Minimum direct gap and surface energy of films that contain calcium

For 8 films that contain calcium, the minimum direct gap and surface energy were computed at the PBEsol level with FLEUR. The table gives the results.

```
crystal         crystal structure    film  minimum direct gap (eV)  surface energy (J/m²)
SrCaPBr(110)               P4/mmm   6.1 Å                     0.90                  0.334
Ca2HN(10-10)                P-3m1   9.0 Å                     1.31                  0.839
BaCaS2(11-20)                R-3m   6.3 Å                     1.45                  0.837
CaMg2Sb2(0001)              P-3m1   7.5 Å                     1.64                  0.587
CaH2(010)                    Pnma   7.1 Å                     3.17                  0.750
CaO(001)                rock salt   9.6 Å                     3.24                  0.731
BaCaF4(11-20)                R-3m  10.3 Å                     5.76                  0.382
SrCaF4(11-20)                R-3m   7.9 Å                     5.86                  0.554
```

The minimum direct gap is largest for SrCaF4(11-20) at 5.86 eV and smallest for SrCaPBr(110) at 0.90 eV. In these data, the minimum direct gap does not follow the surface energy in any clear way.